# Density of states near the Fermi level, work function and maximum atomic spin moment for a set of films that contain nickel

We calculated the density of states near the Fermi level, work function and maximum atomic spin moment for 9 films that contain nickel and collected the results in the table below. The method was r2SCAN, and the program was VASP 6.6.1. We did not relax the structures in this step. They had already been relaxed with PBEsol.

```
crystal,crystal structure,film,DOS within 0.2 eV of the Fermi level (states/eV per atom),work function (eV),max. spin moment of an atom (μB)
NiCu(110),P4/mmm,3.5 Å,1.01,4.83,0.705
Fe2CoNi(001),Cmcm,4.0 Å,0.47,4.83,3.090
Co2Ni(110),I4/mmm,8.6 Å,0.83,4.55,2.029
FeCoNi2(110),Pmmm,4.0 Å,0.81,5.03,3.058
CoNi6(100),C2/m,5.0 Å,1.15,4.63,1.915
FeNi(10-11),R-3m,6.4 Å,0.84,4.57,2.935
MnGaNi2(100),I4/mmm,5.6 Å,0.59,4.38,4.102
MnFe2Ni3(110),Pmmm,6.1 Å,0.78,4.78,3.809
CoNi2(0001),CdI2 type,6.0 Å,0.88,4.70,1.903
```

Looking down the maximum atomic spin moment column, we found the largest value for MnGaNi2(100) (4.102 μB) and the smallest for NiCu(110) (0.705 μB). As a rule, a higher density of states near the Fermi level went along with a smaller maximum atomic spin moment in this table. The rule was a tendency, and it had exceptions.

The trend did not hold for every pair. CoNi6(100) had the higher density of states near the Fermi level (1.15 states/eV per atom against 1.01 states/eV per atom), yet its maximum atomic spin moment (1.915 μB) was larger than that of NiCu(110) (0.705 μB). The 4 crystals that contain iron had a mean maximum atomic spin moment of 3.223 μB. For the other crystals the mean was 2.131 μB.